This table gives the mean nearest-neighbour distance and density of 9 crystals of space group Pmmm. The values come from MACE-MPA-0+D3(BJ) calculations run in MACE. The mean atomic mass follows directly from the formula of each crystal.

```
crystal     mean nearest-neighbour distance (Å)  density (g/cm³)  mean atomic mass (u)
SiSn3O8                                   1.957            6.285                    43
BaSrZrSnO6                                2.242            6.118                    53
ZrSnO4                                    2.096            5.925                    46
SiGe2SnO8                                 1.867            5.904                    35
SiGe3O8                                   1.854            5.671                    31
Sc3InN4                                   2.238            5.519                    38
Al3InN4                                   2.048            5.499                    31
Si2GeSnO8                                 1.845            5.483                    31
Te3O4                                     2.062            4.848                    64
```

The largest value of the mean nearest-neighbour distance is 2.242 Å, for BaSrZrSnO6. The smallest is 1.845 Å, for Si2GeSnO8. Crystals with a higher mean atomic mass mostly have a larger mean nearest-neighbour distance as well. This is a tendency, and exceptions occur. SiGe2SnO8 and Al3InN4 go against this tendency. SiGe2SnO8 has the higher mean atomic mass of the two (35 u against 31 u). Yet its mean nearest-neighbour distance is smaller (1.867 Å against 2.048 Å).